### Computed effective electron mass, effective hole mass and band gap for crystals that contain oxygen

The following table gives calculated effective electron mass, effective hole mass and band gap for 13 crystals that contain oxygen. The calculations used LDA and were carried out in CP2K 2026.2. The structures used here were first relaxed with r2SCAN. The tabulated values were then calculated on those fixed structures.

```
crystal	structure	electron mass (mₑ)	hole mass (mₑ)	band gap (eV)
Zn3AlInO6	R3m	0.17	0.721	0.550
TlBO3	R-3c	0.33	1.352	0.660
ZrSO	P4/nmm	0.42	0.460	0.772
Mg2Cd3Sn3O8	C2	1.12	0.840	0.847
Mn2SeSO8	Amm2	1.27	1.192	0.860
Al2CdS2O2	Imma	0.26	0.539	0.940
MgZnGe2O4	Cm	0.70	0.833	1.151
Na2Zn2O3	P4_32_12	0.24	0.827	1.220
MgAl2SnO6	R32	0.33	0.692	1.682
Mg2ZnO3	P-6m2	0.29	1.629	1.731
MgZnO2	P-3m1	0.29	1.208	1.839
Mg2Sb2O7	C2/m	0.33	3.053	2.137
Zr2Al2O7	C2/m	1.27	1.627	3.479
```

There is no clear connection here between effective electron mass and effective hole mass.